**Calculated band gap and lattice parameter b of crystals of space group C2 that contain sulfur**

Each of the 8 crystals of space group C2 that contain sulfur below appears with its band gap and lattice parameter b, computed with LDA in SIESTA 5.4.2.

```
crystal      band gap (eV)   b (Å)
Te8S                 0.155  4.2999
ZnCd2S3              1.431  5.6337
Zn2Cd4Te3S3          0.661  5.9611
Ga2Au2TeS3           0.886  5.7378
Zn2Cd4TeS5           1.071  5.7397
Li2Ga2TeS3           2.507  5.5699
Al2Cu2TeS3           1.354  5.4035
Ga2Cu2TeS3           0.790  5.4152
```

The lattice parameter b ranges from 4.2999 Å for Te8S to 5.9611 Å for Zn2Cd4Te3S3. No clear connection between band gap and lattice parameter b appears in these data. Band gaps calculated with LDA are usually smaller than measured ones.